**The mean nearest-neighbour distance, surface energy and work function of films with (111) faces, calculated**

Listed below are 11 films with (111) faces with their mean nearest-neighbour distance, surface energy and work function. All values were calculated with r2SCAN, using GPAW.

```
crystal     crystal structure    film  mean nearest-neighbour distance (Å)  surface energy (J/m²)  work function (eV)
Ba(111)                   fcc  14.3 Å                               4.4818                   0.32               2.330
LuGa3(111)         Cu3Au type   4.8 Å                               2.6717                   1.07               3.523
Sc(111)                   fcc   5.4 Å                               3.0774                   1.23               3.570
YIn3(111)          Cu3Au type  10.5 Å                               3.1953                   0.75               4.042
Al(111)                   fcc  11.5 Å                               2.8247                   0.94               4.166
Zr(111)                   fcc  12.9 Å                               3.1090                   1.61               4.304
InAg3(111)         Cu3Au type   4.8 Å                               2.9584                   0.66               4.332
Ga2Au(111)       antifluorite  10.5 Å                               2.6398                   0.77               4.395
Ge(111)                 Pm-3m   7.7 Å                               2.5559                   0.68               4.802
Rh(111)                   fcc   6.6 Å                               2.6521                   2.16               5.008
CoSi2(111)           fluorite  18.4 Å                               2.2984                   1.68               5.243
```

Of the crystals listed, CoSi2(111) has the largest work function (5.243 eV). The smallest belongs to Ba(111) (2.330 eV). As a rule, though with exceptions, a crystal with a larger work function here has a smaller mean nearest-neighbour distance. One exception: Zr(111) has a larger work function than LuGa3(111), 4.304 eV against 3.523 eV, but a larger mean nearest-neighbour distance, 3.1090 Å against 2.6717 Å.